# Selected point defects in crystals that contain aluminium and their calculated maximum atomic spin moment and maximum gap near the Fermi level

This table gives calculated values of the maximum atomic spin moment and maximum gap near the Fermi level for 8 point defects in crystals that contain aluminium. The calculations used B3LYP and were carried out in VASP. Prior to these calculations, the structures were relaxed with r2SCAN.

| crystal | crystal structure | defect | max. spin moment of an atom (μB) | max. gap near the Fermi level (eV) |
|---|---|---|---|---|
| ScAl2N3 | Cm | F interstitial, cell of 37 atoms | 0.47 | 3.145 |
| Al3SbAs2 | P3m1 | Al vacancy (site 3 of 6), cell of 35 atoms | 0.13 | 0.948 |
| AlGaAsP | R3m | Fe-doped, cell of 28 atoms | 3.52 | 1.933 |
| AlGaAg2S4 | I-4 | Ga vacancy, cell of 31 atoms | 0.29 | 2.005 |
| Al2O3 | C2/m | Pb-doped, cell of 30 atoms | 0.32 | 3.195 |
| AlFeBi2O6 | R3 | Ti-doped, cell of 40 atoms | 4.12 | 2.096 |
| AlGaO3 | R32 | 12.5% Zn | 0.11 | 4.993 |
| Cs2AlAgCl6 | Fm-3m | Sn-doped, cell of 40 atoms | 0.22 | 2.337 |

The largest maximum gap near the Fermi level in the table belongs to AlGaO3 with 12.5% Zn, with 4.993 eV. The smallest maximum gap near the Fermi level is that of the Al vacancy in Al3SbAs2, with 0.948 eV. Within this table, the maximum gap near the Fermi level and the maximum atomic spin moment show no clear relation to each other. The 3 crystals that contain oxygen have a mean maximum gap near the Fermi level of 3.428 eV, while the remaining crystals have a mean of 2.074 eV.